# A table of band gaps for crystals with the cubic perovskite structure

We calculated the band gaps of 9 crystals with the cubic perovskite structure with HSE06@PBE, using GPAW 26.7.0, and list them in the table. The crystal structures had been relaxed beforehand with a different method, PBE. The column with the mean atomic mass comes from the formula of each crystal, not from the calculations.

| crystal | mean atomic mass (u) | band gap (eV) |
|---|---|---|
| CsCdF3 | 60.46 | 5.23 |
| CaZrO3 | 35.86 | 5.20 |
| CaSnO3 | 41.36 | 3.06 |
| KCdCl3 | 51.57 | 3.02 |
| RbCdCl3 | 60.85 | 2.98 |
| CsCdCl3 | 70.33 | 2.91 |
| MgTlH3 | 46.34 | 1.41 |
| CsGeI3 | 117.25 | 1.20 |
| CsSnI3 | 126.46 | 0.96 |

On the whole, the mean atomic mass is lower where the band gap is larger, although the rule is not strict. Not every pair fits, however. Compared with CaSnO3, CsCdF3 has the larger band gap, 5.23 eV against 3.06 eV, and still its mean atomic mass of 60.46 u is higher than the 41.36 u of CaSnO3.

The series KCdCl3 3.02 eV, RbCdCl3 2.98 eV, CsCdCl3 2.91 eV changes only one element, each time for the next one down the group, and the band gap drops with every step. Among these crystals, CsSnI3 has the smallest band gap, 0.96 eV, and CsCdF3 the largest, 5.23 eV.